Computed Young's modulus and elastic constant C33 of crystals that contain germanium

This file holds Young's modulus and elastic constant C33 for 15 crystals that contain germanium. The values come from PET-MAD-S 1.6+D3(BJ) calculations run in UPET 0.3.1. The mean atomic mass is not a calculated result. It follows from the formula.

| crystal | structure | Young's modulus (GPa) | mean atomic mass (u) | C33 (GPa) |
|---|---|---|---|---|
| GaTlGe2Te2 | R3m | 44.47 | 112 | 48.0 |
| Ti2Pt2SiGe | P-4m2 | 183.99 | 98 | 240.0 |
| Ru4Ge3C | R3 | 213.86 | 79 | 386.1 |
| HfGeSeS3 | P3m1 | 51.25 | 71 | 33.1 |
| GeSnSeS3 | P3m1 | 49.73 | 61 | 32.6 |
| Si2Ge2SnC | P3m1 | 137.04 | 55 | 195.7 |
| Ge4SeS7 | P3m1 | 62.75 | 49 | 51.0 |
| GeSnO4 | P-42_1m | 294.45 | 43 | 499.3 |
| ZnGeN2 | R-3m | 286.42 | 42 | 445.4 |
| SiGe5N8 | R-3m | 446.18 | 36 | 579.8 |
| MgGeN2 | R-3m | 392.25 | 31 | 494.0 |
| MgGeN2 | P3m1 | 210.98 | 31 | 318.5 |
| Si3Ge3N8 | R-3m | 507.62 | 30 | 662.2 |
| MgGeO3 | R-3 | 272.53 | 29 | 311.1 |
| Si4GeC5 | I-4m2 | 405.57 | 25 | 355.0 |

The Young's modulus is highest for Si3Ge3N8 and lowest for GaTlGe2Te2. The values are 507.62 GPa and 44.47 GPa. Sorting by Young's modulus roughly sorts by elastic constant C33 too. Crystals with a higher Young's modulus mostly have a higher elastic constant C33. Compare Si4GeC5 and GeSnO4. Si4GeC5 has the higher Young's modulus, 405.57 GPa against 294.45 GPa. But its elastic constant C33 is lower, 355.0 GPa against 499.3 GPa. 3 crystals in the table contain sulfur. Their mean Young's modulus is 54.58 GPa, against 282.95 GPa for the rest.